### Crystals that contain calcium: densities of states near the Fermi level

For 13 crystals that contain calcium the calculated densities of states near the Fermi level are given below. The calculations used rSCAN and were run in GPAW. The structures used here come from earlier relaxations with PBE. The mean atomic mass is not a calculated result. It follows directly from the formula.

```
crystal	mean atomic mass (u)	DOS within 0.2 eV of the Fermi level (states/eV per atom)
Ca2Hg2SbAs (P4mm)	113.0	0.16
Ca3In (Fm-3m)	58.8	0.66
CaZn2Ga2 (P4/nmm)	62.1	0.31
CaAl2 (cubic Laves)	31.3	0.43
BaCaGa4 (Pmmm)	76.0	0.43
CaIr2 (cubic Laves)	141.5	0.92
CaC2 (Cmcm)	21.4	0.18
CaHfH6 (R-3m)	28.1	0.05
CaFe2As2 (I4/mmm)	60.3	0.47
Ca3Mg (Fm-3m)	36.1	1.07
CaGa2Sb2 (R-3m)	84.6	0.05
CaSi2 (CdI2 type)	32.1	0.16
CaPt2 (cubic Laves)	143.4	0.64
```

There is no clear link between density of states near the Fermi level and mean atomic mass in this set.